Calculated band gaps of crystals that contain titanium

The following table gathers calculated band gaps for 10 crystals that contain titanium. The calculations were performed in GPAW 26.7.0 at the LDA level. The crystal structures had previously been relaxed with PBE. The mean atomic mass depends only on the formula and is therefore not a calculated quantity.

| crystal | mean atomic mass (u) | band gap (eV) |
|---|---|---|
| TiO2 (Pnma) | 26.6 | 2.9 |
| LaTiSO2 (P4/mmm) | 50.2 | 0.0 |
| TiO2 (rutile) | 26.6 | 1.8 |
| Ti3P2Te3 (P-62m) | 73.5 | 0.0 |
| Hf2TiCrN4 (P-3m1) | 64.1 | 0.0 |
| Ti2NbVSi8 (Pmm2) | 38.7 | 0.0 |
| KLaTi2O6 (Amm2) | 37.0 | 2.1 |
| LiLaHfTiO6 (F-43m) | 46.8 | 2.3 |
| ZrTiO4 (P4/mmm) | 33.8 | 1.2 |
| Hf2TiWO8 (C2/m) | 59.7 | 0.0 |

If one separates the 7 crystals that contain oxygen from the others, the mean band gap is 1.5 eV in the first group and 0.0 eV in the second. A larger band gap tends to go with a lower mean atomic mass in this table. Compare LiLaHfTiO6 with ZrTiO4. With 2.3 eV against 1.2 eV, LiLaHfTiO6 has a larger band gap, yet its mean atomic mass of 46.8 u is higher than the 33.8 u of ZrTiO4.